Calculations with r2SCAN+rVV10 in the unnamed plane-wave code give the gap between filled and empty levels and maximum atomic spin moment of the 17 point defects in crystals that contain aluminium listed below.

\begin{tabular}{lrrrr}
\hline
crystal & crystal structure & defect & gap between filled and empty levels (eV) & max. spin moment of an atom (μB) \\
\hline
Y2ScAlO6 & R3 & Y vacancy (site 2 of 2), cell of 39 atoms & 0.02 & 0.58 \\
LuScAl2O6 & P-3m1 & Cl-doped, cell of 30 atoms & 0.00 & 0.16 \\
Zn2AlCuS4 & I-42m & Ge-doped, cell of 40 atoms & 0.18 & 0.17 \\
ScAlBi2O6 & R3 & Sn-doped, cell of 30 atoms & 0.29 & 0.16 \\
ScAl3Ga2N6 & Cm & N vacancy (site 2 of 6), cell of 35 atoms & 0.00 & 0.07 \\
MnAl2O4 & spinel & Bi-doped, cell of 56 atoms & 0.00 & 3.92 \\
AlGa2In3N6 & P3m1 & Fe-doped, cell of 36 atoms & 0.38 & 3.59 \\
ScAlGaInO6 & R3 & Cd-doped, cell of 40 atoms & 0.00 & 0.13 \\
Al2GaInO6 & R3 & Mo-doped, cell of 40 atoms & 1.01 & 1.64 \\
Na7Al3O8 & P-1 & Al vacancy (site 3 of 3), cell of 35 atoms & 0.23 & 0.83 \\
CaAl2O4 & P2\_1/m & Hg-doped, cell of 56 atoms & 0.82 & 0.26 \\
AlWO4 & C2/m & B-doped, cell of 36 atoms & 0.61 & 0.29 \\
Sc2AlGaO6 & R3 & Al vacancy, cell of 39 atoms & 0.48 & 0.49 \\
Al2GaAsP2 & I-4m2 & 10\% Pb & 0.22 & 0.14 \\
K2Al2Sb2O7 & P-3m1 & Sn-doped, cell of 26 atoms & 1.09 & 0.10 \\
ScAl3O6 & R3 & Al vacancy (site 1 of 3), cell of 39 atoms & 0.48 & 0.50 \\
Al3Ga4As5P2 & R3m & Fe-doped, cell of 42 atoms & 0.09 & 3.59 \\
\hline
\end{tabular}

No clear connection between the gap between filled and empty levels and the maximum atomic spin moment appears among these crystals. The maximum atomic spin moment ranges from 0.07 μB for the N vacancy in ScAl3Ga2N6 to 3.92 μB for Bi-doped MnAl2O4.